# Surface energy, electron affinity, minimum direct gap and ionisation energy in a set of films with (11-20) faces

All of the numbers in the following table come from calculations with PBE, run in ABINIT 10.8.3. They give the surface energy, electron affinity, minimum direct gap and ionisation energy of 17 films with (11-20) faces.

| crystal | crystal structure | film | surface energy (J/m²) | electron affinity (eV) | minimum direct gap (eV) | ionisation energy (eV) |
|---|---|---|---|---|---|---|
| ZnCdHgSe3(11-20) | P3m1 | 4.3 Å | 0.149 | 4.0 | 1.682 | 5.669 |
| Mg2AsI(11-20) | R3m | 4.5 Å | 0.256 | 3.3 | 2.150 | 5.246 |
| LiNbO3(11-20) | R3c | 7.8 Å | 1.024 | 4.1 | 3.059 | 7.199 |
| AlP(11-20) | wurtzite | 7.8 Å | 0.806 | 3.9 | 1.940 | 5.868 |
| Zn3Se2S(11-20) | P3m1 | 4.0 Å | 0.244 | 3.4 | 2.532 | 5.923 |
| YBiO3(11-20) | P3m1 | 7.5 Å | 0.445 | 1.7 | 2.783 | 4.374 |
| AlBN2(11-20) | R3m | 8.6 Å | 1.154 | 2.6 | 2.543 | 5.037 |
| ScTaPd2Sn2(11-20) | R3m | 4.5 Å | 1.374 | 3.9 | 0.325 | 4.137 |
| Al5Sb2P3(11-20) | R3m | 8.2 Å | 0.571 | 4.2 | 1.205 | 5.128 |
| AlB2P3(11-20) | P3m1 | 3.4 Å | 0.624 | 4.1 | 1.531 | 5.661 |
| Bi(11-20) | R-3m | 6.9 Å | 0.379 | 4.3 | 0.394 | 4.435 |
| InBP2(11-20) | R3m | 7.4 Å | 0.083 | 4.4 | 0.758 | 4.974 |
| KCaCO3F(11-20) | P-6m2 | 10.3 Å | 0.412 | 1.7 | 3.978 | 5.702 |
| SiSnC2(11-20) | R3m | 10.0 Å | 1.766 | 4.6 | 0.642 | 4.979 |
| ScAl2P3(11-20) | P-6m2 | 3.6 Å | 0.590 | 4.6 | 0.582 | 5.150 |
| LaBiS3(11-20) | P3m1 | 4.6 Å | 0.287 | 3.9 | 1.564 | 5.496 |
| Ga2SbP(11-20) | P3m1 | 6.2 Å | 0.409 | 4.6 | 0.866 | 5.014 |

It is worth checking whether the surface energy and the ionisation energy are related, but in this table there is no clear connection between them. Reading down the column, we find that the surface energy is highest for SiSnC2(11-20), at 1.766 J/m², and lowest for InBP2(11-20), at 0.083 J/m².